This table holds calculated values, not measured ones: the change in volume per atom and maximum gap near the Fermi level of 11 point defects in crystals that contain silicon, obtained with PBE in Quantum ESPRESSO.

```
crystal,crystal structure,defect,change in volume (%),max. gap near the Fermi level (eV)
BaSi2,Pnma,"As-doped, cell of 24 atoms",-0.365,0.63
HfSi2SnO8,I-4m2,25% B,-1.861,2.20
Si4SnC5,P3m1,5% B,1.007,1.04
HfSiO4,Cmmm,6.25% Cl,5.345,2.12
Si3Ge,Pm,"Ga-doped, cell of 24 atoms",0.706,0.28
SiSnC2,I-42d,"Pb-doped, cell of 32 atoms",0.817,1.34
Si3N4,P6_3/m,6.25% C,1.300,2.92
SiGe,Pm,16.7% Sb,4.641,0.43
SiC,R3m,14.3% N,-1.081,0.77
Si2GeN4,R3m,"S-doped, cell of 28 atoms",5.300,0.91
SiPbC2,R3m,"14.3% Bi, −1% biaxial strain in the (0001) plane",1.127,0.24
```

I find the largest change in volume per atom for HfSiO4 with 6.25% Cl, 5.345 %, and the smallest for HfSi2SnO8 with 25% B, -1.861 %. The maximum gap near the Fermi level and the change in volume per atom do not appear to be related in any clear way here. Averaged over the 3 crystals that contain germanium, the change in volume per atom is 3.549 %, compared with 0.786 % for the remaining crystals.